Computed values for films that contain carbon: band gap and electron affinity

Here is what I got for 8 films that contain carbon. The table lists their band gap and electron affinity, all calculated with SCAN in VASP. I took the crystal structures from an earlier relaxation with PBE and did not relax them again.

```
crystal	crystal structure	film	band gap (eV)	electron affinity (eV)
SiC2(11-20)	P3m1	8.8 Å	0.16	4.9
SiGe2C3(010)	Cm	6.4 Å	0.37	4.5
Si5Ge2C(100)	I-4	13.2 Å	0.54	4.5
MgC2(001)	I4/mmm	14.1 Å	2.61	4.5
SiC(11-20)	P-6m2	10.8 Å	0.81	4.4
PbCO3(010)	Pnma	10.5 Å	3.79	3.3
Cs2TeC2SN2(100)	–	8 Å, Te at the surface	4.09	1.3
CsCSN(100)	–	8 Å, S at the surface	4.64	1.0
```

CsCSN(100) has the largest band gap in the table at 4.64 eV, and SiC2(11-20) has the smallest band gap at 0.16 eV. I see a tendency for a larger electron affinity to come with a smaller band gap, with a few entries that don't follow it. I'd point to MgC2(001) and SiC(11-20) as one exception. The electron affinity is 4.5 eV for MgC2(001) and 4.4 eV for SiC(11-20), while the band gap is 2.61 eV for MgC2(001) and 0.81 eV for SiC(11-20), so the band gap of MgC2(001) is larger despite its larger electron affinity. Taking only the 4 crystals that contain silicon, the average band gap is 0.47 eV. The remaining crystals average 3.78 eV.